Calculations with SCAN, run in VASP 6.6.1, provide the electron affinity, ionisation energy and minimum direct gap of the 15 films that contain silicon listed below. All calculations start from geometries that had been relaxed with r2SCAN.

| crystal | crystal structure | film | electron affinity (eV) | ionisation energy (eV) | minimum direct gap (eV) |
|---|---|---|---|---|---|
| SiC(110) | zinc blende | 4.6 Å, H-capped | 2.355 | 5.434 | 3.3 |
| GeSiC2(100) | P-4m2 | 7.9 Å, H-capped | 2.455 | 4.888 | 2.6 |
| Si2N2O(110) | Cmc2_1 | 18.9 Å | 2.674 | 6.947 | 4.4 |
| TiSiO4(010) | Pmc2_1 | 15.3 Å | 3.338 | 6.811 | 3.5 |
| Si4GeSn(11-20) | P3m1 | 8.1 Å, H-capped | 3.413 | 4.835 | 1.4 |
| SiGe(10-10) | wurtzite | 16.9 Å, H-capped | 3.589 | 4.442 | 0.9 |
| Si3Ge(010) | Pmc2_1 | 20.1 Å, H-capped | 3.721 | 4.514 | 0.8 |
| SiSn(010) | Imm2 | 11.1 Å, H-capped | 3.820 | 4.746 | 0.9 |
| Si3Sn(100) | P2/m | 22.8 Å, H-capped | 3.940 | 4.435 | 0.6 |
| SiO2(110) | C222_1 | 8.8 Å | 4.045 | 7.340 | 3.3 |
| Al2SiGeO7(010) | Cm | 3.9 Å | 4.249 | 5.984 | 1.7 |
| ZrSiSe(100) | P4/nmm | 7.2 Å | 4.654 | 4.865 | 0.3 |
| ZrSiGe2O8(010) | Cmmm | 9.6 Å | 4.808 | 7.179 | 2.4 |
| SiGeO4(100) | Cmmm | 12.1 Å | 4.939 | 8.458 | 3.5 |
| Ge2SiN4(010) | P2_1/m | 4.5 Å | 5.503 | 6.216 | 0.8 |

Among the crystals in the table, SiGeO4(100) has the highest ionisation energy, at 8.458 eV, while Si3Sn(100) has the lowest, at 4.435 eV. A larger minimum direct gap is usually accompanied by a higher ionisation energy in this table. Not every pair follows the trend. SiGe(10-10), whose minimum direct gap is larger than that of ZrSiSe(100) (0.9 eV versus 0.3 eV), has an ionisation energy of 4.442 eV, which is lower than the 4.865 eV found for ZrSiSe(100). A further counterexample is provided by Si4GeSn(11-20) and Ge2SiN4(010). Although the minimum direct gap of Si4GeSn(11-20) is larger (1.4 eV against 0.8 eV), its ionisation energy is lower, at 4.835 eV as opposed to 6.216 eV for Ge2SiN4(010). The 6 crystals that contain oxygen have a mean ionisation energy of 7.120 eV, compared with 4.931 eV for the others.